## Crystals that contain oxygen compared by birefringence and static permittivity

I calculated the birefringence and static permittivity for 9 crystals that contain oxygen with PBE, using the unnamed plane-wave code, and put the results in the table below.

```
crystal      structure  birefringence, extraordinary less ordinary index  static relative permittivity
LaAgO2        P6_3/mmc                                             −0.04                          12.5
CaSO4            F-43m                                              0.00                           3.4
CaSnB2O6           R-3                                             −0.15                           9.4
TiSiO4           F-43m                                              0.00                           5.0
NaCNO              R3m                                              0.26                           4.7
ZrSiO4           F-43m                                              0.00                           4.3
HfSiO4           F-43m                                              0.00                           3.9
KCaCO3F          P-6m2                                             −0.13                           9.0
Na2O      antifluorite                                              0.00                           7.7
```

Of all the crystals listed, LaAgO2 has the highest static permittivity and CaSO4 the lowest static permittivity: 12.5 and 3.4, respectively. The birefringence and the static permittivity tend to move in opposite directions here. Where the birefringence is higher, the static permittivity is usually lower. One exception is NaCNO compared with CaSO4: the birefringence of NaCNO is higher (0.26 against 0.00), but its static permittivity is higher, at 4.7 against 3.4. Look at TiSiO4 5.0, ZrSiO4 4.3, HfSiO4 3.9: one element changes down a group, and the static permittivity decreases every time.